### Calculated formation energy and volume per atom across crystals that contain tantalum

Here we have 12 crystals that contain tantalum. Their formation energy and volume per atom were computed with PBEsol, using VASP 6.6.1.

```
crystal     structure  formation energy (eV/atom)  volume per atom (Å³)
Ta2AlN3           P-6                       -1.04                  10.7
KLi4TaO5          P-1                       -2.36                  10.8
Ta2NiO6          Cmmm                       -2.38                  11.2
Li2Ta3MnO8        R3m                       -2.36                  11.3
TaAlCo4         F-43m                       -0.29                  11.7
Hf4TaC5        I4/mmm                       -0.98                  11.9
Ta2Ru9W        P4/mmm                       -0.13                  14.2
TiTaCu2Ag        I4mm                        0.08                  14.6
ZrTaSi4          C2/m                       -0.55                  15.5
TaGe2          P6_222                       -0.31                  15.8
Ta2HgMo       Heusler                        0.28                  17.5
TaAgS3           Pnma                       -0.67                  21.5
```

Looking at the volume per atom, TaAgS3 sits at the top with 21.5 Å³, while Ta2AlN3 is at the bottom with 10.7 Å³. The volume per atom and the formation energy move in the same direction for most of these crystals, with a larger volume per atom generally meaning a higher formation energy. Look at TaAgS3 and Ta2Ru9W to see that the rule is not strict: TaAgS3 has a larger volume per atom (21.5 Å³ against 14.2 Å³), but a lower formation energy (-0.67 eV/atom against -0.13 eV/atom). Taking the 3 crystals that contain oxygen on their own gives a mean volume per atom of 11.1 Å³, against 14.8 Å³ for the others.